What follows is a table of maximum zone-centre phonon frequency without LO shift and lattice parameter a for 8 crystals of space group P3m1 that contain selenium, computed with GFN1-xTB in tblite.

```
crystal     max. phonon at Γ, no LO shift (cm⁻¹)  a (Å)
ZrWSe3S                                      372  3.482
NbW3Se2S6                                    441  3.226
WMoSe2S2                                     415  3.279
TaW3SeS7                                     449  3.210
W2Mo2TeSe7                                   305  3.322
NbWMo2Se8                                    300  3.328
NbW3SeS7                                     448  3.209
Nb2Mo2SeS7                                   396  3.256
```

Crystals with a higher maximum zone-centre phonon frequency without LO shift mostly have a smaller lattice parameter a, though not in every case. An exception shows up with ZrWSe3S, whose maximum zone-centre phonon frequency without LO shift of 372 cm⁻¹ is higher than that of W2Mo2TeSe7 (305 cm⁻¹). Its lattice parameter a, 3.482 Å, is nonetheless larger than the 3.322 Å of W2Mo2TeSe7. The largest lattice parameter a in the table belongs to ZrWSe3S at 3.482 Å, and the smallest to NbW3SeS7 at 3.209 Å.